Calculated maximum atomic spin moment, work function and density of states near the Fermi level for films with (100) faces

We calculated the maximum atomic spin moment, work function and density of states near the Fermi level of 7 films with (100) faces with WC. The calculations were run in SIESTA, and the results are collected in the table below. The crystal structures were relaxed beforehand with PBE, a different method from the one used for the values here.

| crystal | crystal structure | film | max. spin moment of an atom (μB) | work function (eV) | DOS within 0.2 eV of the Fermi level (states/eV per atom) |
|---|---|---|---|---|---|
| TiFeSb4(100) | I422 | 6.6 Å | 2.01 | 4.8 | 0.9 |
| TiNbO4(100) | I-4m2 | 7.8 Å | 0.00 | 3.9 | 0.2 |
| Ti3CuSi2(100) | – | 10 Å, Cu at the surface | 0.71 | 2.5 | 0.8 |
| FeCoB2(100) | Pmn2_1 | 6.0 Å | 2.12 | 4.9 | 0.7 |
| Al2CoCuRu2(100) | Cmmm | 6.2 Å | 1.54 | 4.6 | 1.2 |
| MnGeSn(100) | P4/nmm | 8.6 Å | 2.90 | 4.4 | 0.7 |
| VMnO4(100) | Pmn2_1 | 7.2 Å | 3.70 | 5.5 | 0.2 |

The work function and the maximum atomic spin moment tend to go together here. Where the work function is larger, the maximum atomic spin moment is mostly larger as well. TiFeSb4(100) and MnGeSn(100) show an exception. The work function is larger for TiFeSb4(100) (4.8 eV, against 4.4 eV for MnGeSn(100)), yet the maximum atomic spin moment of TiFeSb4(100) is smaller: 2.01 μB against 2.90 μB. The maximum atomic spin moment ranges from 0.00 μB for TiNbO4(100) to 3.70 μB for VMnO4(100). Of the crystals listed, 3 contain titanium. Their mean maximum atomic spin moment is 0.91 μB, while that of the others is 2.56 μB.